Using VASP 6.6.1 and PBE, we determined the maximum gap near the Fermi level and maximum shift of a host atom of 10 point defects in crystals that contain silicon. The table summarizes these results.

```
crystal    crystal structure                                                                      defect  max. gap near the Fermi level (eV)  max. shift of a host atom (Å)
Mg8SiGe3               Pm-3m                                                Mg vacancy, cell of 23 atoms                                 0.2                          0.141
SiC                   P6_3mc  H interstitial, +1.2% biaxial strain in the (0001) plane, cell of 33 atoms                                 1.4                          0.143
Si3N4                 P6_3/m                                            O interstitial, cell of 29 atoms                                 3.7                          0.174
Si2GeSnO8                 C2                                            O interstitial, cell of 25 atoms                                 2.5                          0.698
SiS2                   I-42d                                          S-on-Si antisite, cell of 24 atoms                                 1.0                          0.501
Si2GeO6                   C2                                         Si-on-Ge antisite, cell of 36 atoms                                 4.7                          0.167
TiSiO4                  Pnc2                         O vacancy (next to 1 Si and 2 Ti), cell of 23 atoms                                 1.4                          0.081
Si2GeN4                I-42d                                         Si-on-Ge antisite, cell of 28 atoms                                 3.1                          0.095
NaAlSi2O6               C2/c                                   O vacancy (site 2 of 3), cell of 39 atoms                                 3.8                          0.211
Si3Ge3N8                Imm2                           Ge-on-Si antisite (6-fold site), cell of 28 atoms                                 2.1                          0.083
```

The maximum gap near the Fermi level and the maximum shift of a host atom did not follow each other in any evident way. Among these crystals, the maximum shift of a host atom was largest for the O interstitial in Si2GeSnO8, with 0.698 Å, and smallest for the O vacancy in TiSiO4, with 0.081 Å.